## Films that contain chromium: mean nearest-neighbour distance and surface energy

Below are mean nearest-neighbour distance and surface energy of 8 films that contain chromium. None of the values is measured. They were computed in SevenNet with SevenNet-0.

<table>
<tr><th>crystal</th><th>crystal structure</th><th>film</th><th>mean nearest-neighbour distance (Å)</th><th>surface energy (J/m²)</th></tr>
<tr><td>Zn2CrTe3(010)</td><td>Imm2</td><td>19.8 Å</td><td>2.6641</td><td>0.1</td></tr>
<tr><td>NaCrSe2(11-20)</td><td>R-3m</td><td>5.7 Å</td><td>2.5960</td><td>0.6</td></tr>
<tr><td>CrWSi4(100)</td><td>Cmmm</td><td>6.6 Å</td><td>2.4833</td><td>1.5</td></tr>
<tr><td>CrSi2(0001)</td><td>P6_422</td><td>8.5 Å</td><td>2.4163</td><td>1.5</td></tr>
<tr><td>CrFeCoGe(110)</td><td>F-43m</td><td>8.0 Å</td><td>2.3840</td><td>1.7</td></tr>
<tr><td>Sr3CrN3(0001)</td><td>P6_3/m</td><td>13.1 Å</td><td>2.1127</td><td>0.3</td></tr>
<tr><td>TiCrO4(010)</td><td>Cmmm</td><td>6.5 Å</td><td>1.8535</td><td>0.3</td></tr>
<tr><td>YCrO4(001)</td><td>I4_1/a</td><td>5.6 Å</td><td>1.8160</td><td>0.5</td></tr>
</table>

The surface energy and the mean nearest-neighbour distance show no clear relation in this table. The highest surface energy belongs to CrFeCoGe(110), at 1.7 J/m². The lowest belongs to Zn2CrTe3(010), at 0.1 J/m².